# Films with (110) faces: band gap and ionisation energy

Using vdW-DF2 in SIESTA 5.4.2, we calculated the band gap and ionisation energy of 6 films with (110) faces, and the results are listed below. Structure relaxation was done separately, with PBEsol, ahead of the calculations reported here.

| crystal | crystal structure | film | band gap (eV) | ionisation energy (eV) |
|---|---|---|---|---|
| In2Ge2O7(110) | C2/m | 15.7 Å | 1.420 | 7.55 |
| GaAgSe2(110) | I-42d | 8.4 Å | 1.423 | 5.90 |
| InP(110) | zinc blende | 12.5 Å | 1.142 | 5.38 |
| GaInP2(110) | I-42d | 4.0 Å | 1.841 | 5.62 |
| PbTe(110) | rock salt | 4.6 Å | 1.036 | 4.74 |
| Sn(110) | Ia-3 | 5.6 Å, H-capped | 0.893 | 5.00 |

In most cases, the crystals with a larger band gap also show a higher ionisation energy. Exceptions exist. Take GaInP2(110): its band gap, 1.841 eV, is larger than that of In2Ge2O7(110), 1.420 eV. Yet its ionisation energy, 5.62 eV, is lower than that of In2Ge2O7(110), 7.55 eV. Of the crystals listed, 3 contain indium. Their mean ionisation energy is 6.18 eV, while the others have a mean of 5.21 eV. In2Ge2O7(110) and GaAgSe2(110) have nearly the same band gap (1.420 eV and 1.423 eV), but their ionisation energy differs clearly: 7.55 eV against 5.90 eV. The table spans ionisation energy values from 4.74 eV for PbTe(110) up to 7.55 eV for In2Ge2O7(110).